Here we consider 8 crystals that contain silicon and report their density and density of states near the Fermi level, which were calculated at the vdW-DF-C09 level with SIESTA 5.4.2.

| crystal | density (g/cm³) | DOS within 0.2 eV of the Fermi level (states/eV per atom) |
|---|---|---|
| CaSi2 (CdI2 type) | 2.5 | 0.18 |
| NiPd3Pt2Si3 (Pm) | 11.5 | 0.21 |
| Pt2SiGe (Pmn2_1) | 12.9 | 0.24 |
| Si3C (P3m1) | 2.7 | 0.24 |
| BaSi2 (C2/m) | 4.3 | 0.35 |
| SiGe (NiAs type) | 4.6 | 0.36 |
| Co2NiPd3Si3 (Pm) | 8.5 | 0.70 |
| Ca3SiN (Pm-3m) | 2.5 | 0.75 |

Knowing the density of states near the Fermi level of a crystal in this set says little about its density.